## Minimum direct gaps for a set of crystals that contain phosphorus

Listed below are the calculated minimum direct gaps of 14 crystals that contain phosphorus. The calculations were done with G0W0@PBE in VASP 6.6.1. All structures were taken from an earlier relaxation with PBE. No calculation is needed for the mean atomic mass, which follows from the formula.

\begin{tabular}{lrr}
\hline
crystal & minimum direct gap (eV) & mean atomic mass (u) \\
\hline
BP (zinc blende) & 4.32 & 20.89 \\
FeP2 (Pnnm) & 0.91 & 39.26 \\
AlGa2P2N (Imm2) & 1.07 & 40.40 \\
Al4SbAsP2 (P-42m) & 1.13 & 45.82 \\
Ga4P3N (P-4m2) & 1.04 & 48.23 \\
GaP (zinc blende) & 2.44 & 50.35 \\
CoAsP (P2\_1) & 0.91 & 54.94 \\
Ga3InP4 (P3m1) & 1.51 & 55.99 \\
AlGa3As2P2 (Amm2) & 1.82 & 55.99 \\
NaSnP (P6\_3mc) & 1.50 & 57.56 \\
NaCaIn3P4 (P-43m) & 0.81 & 59.05 \\
Ga5As2P3 (R3m) & 1.68 & 59.14 \\
Ga3SbP2 (Imm2) & 1.17 & 65.48 \\
BaCd2P2 (P-3m1) & 1.14 & 84.82 \\
\hline
\end{tabular}

The largest minimum direct gap in the table belongs to BP, with 4.32 eV, and the smallest minimum direct gap to NaCaIn3P4, with 0.81 eV. Knowing the minimum direct gap of a crystal in this set tells one little about its mean atomic mass. The minimum direct gap hardly distinguishes Al4SbAsP2 (1.13 eV) from BaCd2P2 (1.14 eV), but the mean atomic mass does: 45.82 u against 84.82 u.